# Computed values of band gaps for crystals that contain barium

For this report, the band gaps of 8 crystals that contain barium were calculated with G0W0@r2SCAN using VASP 6.6.1, and the results are collected in the following table. The crystal structures used here had already been relaxed with r2SCAN before these calculations were carried out. It should be said that the mean atomic mass does not come from the calculations but simply from the formula of each crystal.

```
crystal    structure  mean atomic mass (u)  band gap (eV)
BaTiAl2O6     P4/mmm                    34           1.17
BaZrO3        I4/mcm                    55           4.82
BaPtS3      P6_3/mmc                    86           1.81
BaZrAl2O6     P4/mmm                    38           3.03
BaSrZr2O6      I-42m                    50           5.23
BaSi2           Pnma                    64           1.43
Ba2TaAlO6      Fm-3m                    58           5.46
BaHfAl2O6     P4/mmm                    47           3.61
```

The two ends of the range of band gap are Ba2TaAlO6, with the largest band gap of 5.46 eV, and BaTiAl2O6, with the smallest band gap of 1.17 eV. For these crystals, the mean atomic mass and the band gap vary without any clear connection to each other. Among the 3 crystals that contain zirconium, the band gap averages 4.36 eV, whereas the other crystals average 2.70 eV.